The following 9 crystals that contain cadmium are listed with their density and volume per atom, as calculated in VASP 6.6.1 with PBE.

| crystal | density (g/cm³) | volume per atom (Å³) |
|---|---|---|
| Ga2CdO3 (P-4m2) | 5.928 | 14.0 |
| Be3Cd2S (P6/mmm) | 4.853 | 16.2 |
| Be3CdSe4 (P4/mmm) | 5.216 | 18.1 |
| BeCdCu3 (P6/mmm) | 5.614 | 18.5 |
| MgCd3S4 (I4/mmm) | 5.033 | 20.2 |
| MgCd2SeS2 (P4/mmm) | 4.337 | 25.0 |
| CdGeAs2 (P-4m2) | 5.242 | 26.5 |
| Cd2Te3 (R-3c) | 6.104 | 33.1 |
| Cd3Te2Se (P3m1) | 5.451 | 34.1 |

The data show no clear dependence of volume per atom on density. Density follows from two quantities: mean atomic mass and volume per atom. The ratio, in u per Å³, times 1.6605 is the density in g/cm³.

Of the crystals listed, Cd2Te3 has the highest density and MgCd2SeS2 the lowest. Crystals that contain sulfur (3 of them) average 4.741 g/cm³ in density. The remaining crystals average 5.593 g/cm³.